## Table of longitudinal speed of sound, volume per atom and elastic constant C33 for crystals that contain tellurium

This entry lists 19 crystals that contain tellurium together with their longitudinal speed of sound, volume per atom and elastic constant C33, which I obtained from PET-MAD-S 1.6 calculations in UPET 0.3.1.

```
crystal              longitudinal speed of sound (km/s)  volume per atom (Å³)  C33 (GPa)
Zn5TeSe2S2 (I-4m2)                                 4.56                  22.5      85.25
Zn6TeSe3S2 (P3m1)                                  4.49                  22.6     122.67
Mg4TeSe3 (P3m1)                                    4.38                  28.1      69.64
Mg3PbTe2Se2 (R3m)                                  4.02                  25.5      92.78
BaZn2TeC (P3m1)                                    3.91                  22.2     136.04
Ge2SnTe2Se (P-3m1)                                 3.72                  27.0      69.67
Cd4TeSeS2 (P3m1)                                   3.68                  28.5      78.68
Cd5Te2SeS2 (R3m)                                   3.54                  29.8      79.22
ZnCdTe2 (P-4m2)                                    3.44                  31.7      60.63
HgSnTeS (P4/mmm)                                   3.29                  27.0     138.85
Cd5HgTe3S3 (P3m1)                                  3.28                  30.2      75.91
Cu2HgSnTe4 (I-4)                                   3.26                  30.4      59.34
HgSnTeSe (P4/mmm)                                  3.18                  27.9      72.75
CdPbTeSe (R3m)                                     3.06                  28.7      69.73
Tl2CuAgTe4 (I-4)                                   3.00                  33.2      52.26
HgZnTe2 (P3m1)                                     2.99                  31.9      84.94
CdPbTe2 (R-3m)                                     2.97                  31.5      63.36
Hg4TeSeS2 (P3m1)                                   2.94                  29.3      81.34
MgHg4Te3Se2 (I-4m2)                                2.90                  32.4      49.82
```

Where the longitudinal speed of sound is higher, the volume per atom tends to be smaller, with some exceptions. An exception I find is Cd5Te2SeS2, whose longitudinal speed of sound (3.54 km/s) is higher than that of HgSnTeSe (3.18 km/s) while its volume per atom (29.8 Å³) is larger than that of HgSnTeSe (27.9 Å³). I get a mean volume per atom of 26.2 Å³ for the 5 crystals that contain zinc and 29.2 Å³ for the remaining ones. Whether all of these crystals can be made is not something these calculations show. Some of them have only been proposed on paper.